Results for crystals of two elements: formation energy and mean nearest-neighbour distance

Below are 9 crystals of two elements with their formation energy and mean nearest-neighbour distance. The values come from calculations with PET-OMat-S, run in UPET 0.3.1. Unlike the other values, the mean atomic mass follows directly from the formula.

| crystal | formation energy (eV/atom) | mean atomic mass (u) | mean nearest-neighbour distance (Å) |
|---|---|---|---|
| AlCu (C2/m) | -0.2145 | 45.26 | 2.464 |
| V2Co (antifluorite) | 0.3497 | 53.61 | 2.400 |
| AlRu3 (Immm) | -0.1354 | 82.55 | 2.531 |
| Al2Ir (antifluorite) | -0.7120 | 82.06 | 2.553 |
| NiAs (zinc blende) | 0.0542 | 66.81 | 2.287 |
| CaGe2 (CdI2 type) | -0.4782 | 61.78 | 2.726 |
| SnPb (F222) | 0.0796 | 162.95 | 3.160 |
| Cu3Pt7 (C2) | -0.0718 | 155.62 | 2.693 |
| AgRu (R-3m) | 0.5484 | 104.47 | 2.747 |

The mean nearest-neighbour distance ranges from 2.287 Å for NiAs to 3.160 Å for SnPb. Crystals with a larger mean nearest-neighbour distance mostly have a higher mean atomic mass too. This does not hold for CaGe2 and AlRu3. CaGe2 has the larger mean nearest-neighbour distance of the two, 2.726 Å against 2.531 Å. Its mean atomic mass of 61.78 u is lower than the 82.55 u of AlRu3. Compare CaGe2 and Cu3Pt7. Their mean nearest-neighbour distance is almost equal (2.726 Å and 2.693 Å), but their mean atomic mass is not (61.78 u and 155.62 u).